### Calculated Debye temperature, bulk modulus, Poisson's ratio and volume per atom of crystals that contain scandium

The table below lists the Debye temperature, bulk modulus, Poisson's ratio and volume per atom of 11 crystals that contain scandium, all calculated with SevenNet-0 in SevenNet 0.13.0.

| crystal | elastic Debye temperature (K) | bulk modulus (GPa) | Poisson's ratio | volume per atom (Å³) |
|---|---|---|---|---|
| ScGa3N4 (Pm-3m) | 674 | 221.7 | 0.2666 | 10.31 |
| Sc3GaN4 (R-3m) | 679 | 212.2 | 0.2933 | 10.96 |
| Mg4ScAlO7 (P6_3/mmc) | 631 | 134.7 | 0.3151 | 11.62 |
| ScZnGaO4 (Imma) | 512 | 150.5 | 0.3233 | 11.56 |
| LuScAl2Se6 (P2_1/c) | 240 | 56.2 | 0.3238 | 23.68 |
| ScAl2 (cubic Laves) | 416 | 90.3 | 0.3406 | 18.20 |
| LaScO3 (P2/m) | 363 | 105.2 | 0.3413 | 14.34 |
| ScNbFe4 (F-43m) | 377 | 166.0 | 0.3554 | 13.54 |
| NaLiSc2F8 (P2/m) | 329 | 59.4 | 0.3789 | 12.16 |
| LaScCu2O4 (C2/m) | 313 | 105.0 | 0.3818 | 15.63 |
| ScGaAu2Se4 (P-3m1) | 146 | 52.6 | 0.4041 | 26.22 |

There is a general tendency for the Debye temperature to be lower where the volume per atom is larger. The tendency breaks down for ScAl2 and NaLiSc2F8: ScAl2 has the larger volume per atom of the two (18.20 Å³ against 12.16 Å³), yet its Debye temperature (416 K) is higher than that of NaLiSc2F8 (329 K). The volume per atom spans a range from 10.31 Å³ for ScGa3N4 to 26.22 Å³ for ScGaAu2Se4.